The table below lists the electronic permittivity and band gap of 6 crystals that contain tin, calculated with PBE in VASP 6.6.1. The structures used here come from an earlier relaxation with PBEsol, not with the method of the present calculations. The mean atomic mass follows from the formula of each crystal, so it is not a calculated result.

```
crystal    structure  mean atomic mass (u)  electronic relative permittivity  band gap (eV)
Si3SnC4         P3m1                    31                             7.714           1.05
SiGe4SnN8        R3m                    39                             6.620           1.64
SiSnC2          P3m1                    43                             8.111           1.65
Li2SnN2        P-3m1                    32                             6.188           2.10
Rb2SnCl6       Fm-3m                    56                             2.897           2.51
CsRbSnCl6      F-43m                    61                             2.905           2.58
```

With 8.111, the electronic permittivity of SiSnC2 is the highest in this table. The electronic permittivity of Rb2SnCl6, 2.897, is the lowest. Crystals with a higher electronic permittivity tend to have a smaller band gap. One exception is SiSnC2, whose electronic permittivity of 8.111 is higher than the 7.714 of Si3SnC4, whilst its band gap, 1.65 eV, is larger than 1.05 eV. Among the crystals in the table, 3 contain silicon. Their mean electronic permittivity is 7.482, compared with 3.997 for all others.